Films with (001) faces: density of states near the Fermi level and work function

What follows is a table of 6 films with (001) faces. For each, the density of states near the Fermi level and work function come from calculations with revPBE+D3(BJ), carried out in CP2K 2026.2. These calculations start from structures that had already been relaxed, using PBEsol rather than the method applied here.

```
crystal,crystal structure,film,DOS within 0.2 eV of the Fermi level (states/eV per atom),work function (eV)
NaTl2Ag(001),–,"8 Å, Ag at the surface",0.68,3.684
NaMgTl2(001),–,"8 Å, Mg at the surface",0.67,3.594
CaSi(001),Cmcm,3.9 Å,1.19,2.622
NaTl(001),–,"8 Å, Na at the surface",0.65,2.923
CaBi2(001),Cmcm,11.3 Å,0.60,3.688
RbNaTl2(001),–,"8 Å, Rb at the surface",0.70,1.805
```

No crystal here exceeds CaSi(001) in density of states near the Fermi level, which reaches 1.19 states/eV per atom, and none falls below CaBi2(001), at 0.60 states/eV per atom. There is a general tendency in the table for a larger work function to go along with a lower density of states near the Fermi level. One exception is NaTl2Ag(001). Its work function of 3.684 eV is larger than the 2.923 eV of NaTl(001), but its density of states near the Fermi level, at 0.68 states/eV per atom, is higher than that of NaTl(001), at 0.65 states/eV per atom.